**Bulk modulus, band gap and Young's modulus of crystals that contain tin**

We calculated the bulk modulus, band gap and Young's modulus of 12 crystals that contain tin. The method was rVV10. The calculations ran in VASP. Note the difference between the columns. The mean atomic mass follows from the formula, not from the calculations.

| crystal | structure | bulk modulus (GPa) | band gap (eV) | Young's modulus (GPa) | mean atomic mass (u) |
|---|---|---|---|---|---|
| SnCl2 | CdI2 type | 20.3 | 1.9 | 22 | 63.2 |
| SnO | Pmn2_1 | 21.0 | 1.4 | 29 | 67.4 |
| TiSnPb2O6 | P4mm | 73.3 | 1.1 | 91 | 67.7 |
| SnO2 | I4_1/amd | 141.3 | 1.0 | 123 | 50.2 |
| SnPbO3 | cubic perovskite | 150.1 | 0.9 | 208 | 74.8 |
| GeSnS2 | Pmn2_1 | 31.1 | 0.9 | 46 | 63.9 |
| SnS | rock salt | 55.8 | 0.0 | 79 | 75.4 |
| GeSnS2 | P4/mmm | 58.2 | 0.0 | 84 | 63.9 |
| SnO | rock salt | 94.2 | 0.0 | 74 | 67.4 |
| GeSnSe2 | P4/mmm | 51.8 | 0.0 | 81 | 87.3 |
| CdSnS2 | P4/mmm | 61.3 | 0.0 | 75 | 73.8 |
| GeSnTe2 | P4/mmm | 43.2 | 0.0 | 74 | 111.6 |

As a rule, a higher bulk modulus goes with a higher Young's modulus in this table. Not every pair follows the trend. For SnO (rock salt), the bulk modulus is 94.2 GPa and the Young's modulus is 74 GPa. For GeSnSe2, they are 51.8 GPa and 81 GPa. So SnO (rock salt) has the higher bulk modulus but the lower Young's modulus. No crystal in the table has a bulk modulus above that of SnPbO3, which is 150.1 GPa. No crystal has one below that of SnCl2, which is 20.3 GPa. Group the crystals by whether they contain oxygen. There are 5 that do, with a mean bulk modulus of 96.0 GPa. The others have a mean bulk modulus of 46.0 GPa.